Computed effective hole mass and band gap for a set of crystals of space group R3m that contain oxygen

The 7 crystals of space group R3m that contain oxygen considered here were each calculated with rSCAN, using VASP 6.6.1, and their effective hole mass and band gap are collected in the table.

| crystal | hole mass (mₑ) | band gap (eV) |
|---|---|---|
| AlBiO3 | 2.2 | 0.8 |
| Tl3AsO3 | 1.0 | 1.5 |
| BaSrTi2O6 | 1.2 | 2.4 |
| HfTiPb2O6 | 0.6 | 2.9 |
| YAlO3 | 3.5 | 3.0 |
| AlGaO3 | 0.9 | 3.4 |
| BaSrZr2O6 | 1.3 | 3.8 |

The data do not indicate a systematic dependence of the band gap on the effective hole mass.